Mean nearest-neighbour distance and band gap across single layers that contain tellurium

Let's look at 11 single layers that contain tellurium. We use VASP with HSE06 to calculate their mean nearest-neighbour distance and band gap, and the table sums them up.

| crystal | mean nearest-neighbour distance (Å) | band gap (eV) |
|---|---|---|
| InSnBiTe4 | 3.04 | 0.60 |
| GeTeSe | 2.64 | 0.00 |
| Mo2Te3Se | 2.61 | 1.66 |
| Mo4Te5Se2S | 2.55 | 1.69 |
| Mo2Te2SeS | 2.51 | 1.80 |
| Nb2TeS3 | 2.51 | 0.00 |
| In2Si2Te5S | 2.46 | 1.45 |
| W2TeS3 | 2.44 | 2.14 |
| Mo2TeS3 | 2.44 | 2.02 |
| Mo4TeSe2S5 | 2.43 | 2.06 |
| In2Si2TeS5 | 2.27 | 2.51 |

Among these crystals, 8 contain sulfur. Their band gap averages 1.71 eV, compared with 0.75 eV for the others. When the band gap goes up, the mean nearest-neighbour distance mostly goes down. Mo2Te3Se breaks this: its band gap is 1.66 eV against 0.00 eV for Nb2TeS3, so it has the larger band gap, yet its mean nearest-neighbour distance of 2.61 Å is larger than the 2.51 Å of Nb2TeS3.